### Computed change in volume per atom and distance to the site's neighbours of point defects in crystals that contain tungsten

We calculated change in volume per atom and distance to the site's neighbours for 18 point defects in crystals that contain tungsten. The method was SevenNet-0, and the program was SevenNet.

| crystal | crystal structure | defect | change in volume (%) | mean distance to neighbours (Å) |
|---|---|---|---|---|
| WMoO6 | P4mm | N-doped, cell of 32 atoms | 0.38 | 1.6994 |
| SrWO4 | I4_1/a | N-doped, cell of 24 atoms | 1.00 | 1.8023 |
| NbWC | P3m1 | Ta-doped, cell of 27 atoms | 0.56 | 2.1609 |
| Hf4WC5 | R-3m | Zr-doped, cell of 30 atoms | 0.72 | 2.3395 |
| W3Mo5N8 | P-6m2 | 12.5% S | 6.35 | 2.3494 |
| ZrWC2 | P-6m2 | 25% Hf | −0.47 | 2.3546 |
| TaNbWP3 | P3m1 | V-doped, cell of 24 atoms | −1.27 | 2.4441 |
| TaWMoN3 | R3 | Bi-doped, cell of 24 atoms | 3.29 | 2.4810 |
| Lu6WO12 | R-3 | 4.17% S | 2.94 | 2.4895 |
| TaCo6W | P-6m2 | 5.56% Ni, +0.75% biaxial strain in the (0001) plane | 0.03 | 2.5508 |
| WSi2 | P6_222 | V-doped, cell of 27 atoms | −0.55 | 2.6017 |
| WSiGe | Amm2 | 25% Mn | −2.34 | 2.6434 |
| ReW6 | C2/m | Mn-doped, cell of 28 atoms | −0.71 | 2.6677 |
| W2MoSi6 | Immm | 16.7% Ge | 1.91 | 2.6698 |
| W2B | I4/mcm | 25% Mn | −5.19 | 2.7317 |
| WGe2 | Immm | Ti-doped, +0.8% biaxial strain in the (100) plane, cell of 27 atoms | 0.30 | 2.7748 |
| W | bcc | Gd-doped, cell of 32 atoms | 1.23 | 2.8644 |
| Ta2NbAl12W | Pmmm | Cd-doped, cell of 32 atoms | 1.14 | 2.8903 |

Between the change in volume per atom and the distance to the site's neighbours, this table shows no clear connection. Averaged over the 4 crystals that contain molybdenum, the change in volume per atom is 2.98 %. The remaining crystals give −0.19 %. The largest change in volume per atom belongs to W3Mo5N8 with 12.5% S. The smallest belongs to W2B with 25% Mn.